### Mean nearest-neighbour distance, Fermi velocity and band gap for a set of crystals that contain magnesium

We calculated mean nearest-neighbour distance, Fermi velocity and band gap for 9 crystals that contain magnesium with PW91. SIESTA was used for all runs. The results are listed below.

```
crystal            mean nearest-neighbour distance (Å)  mean Fermi velocity (×10⁵ m/s)  band gap (eV)
MgAu (CsCl type)                                  2.85                           13.71          0.000
MgAg (CsCl type)                                  2.88                           13.03          0.000
MgAlIr2 (Heusler)                                 2.65                            9.52          0.000
MgAlRh2 (Heusler)                                 2.65                            7.90          0.000
LiMg2Ge (Heusler)                                 2.93                            7.75          0.000
MgCuPCl (Pmm2)                                    2.36                            4.63          0.000
Lu2MgAl (Heusler)                                 3.11                            4.06          0.000
MgSc2Al (Heusler)                                 3.01                            3.10          0.000
MgSiN2 (P-6m2)                                    1.89                            2.06          0.000
```

For Lu2MgAl the mean nearest-neighbour distance is 3.11 Å, the largest value here. For MgSiN2 it is 1.89 Å, the smallest value. For these crystals, the mean nearest-neighbour distance and the Fermi velocity appear unrelated.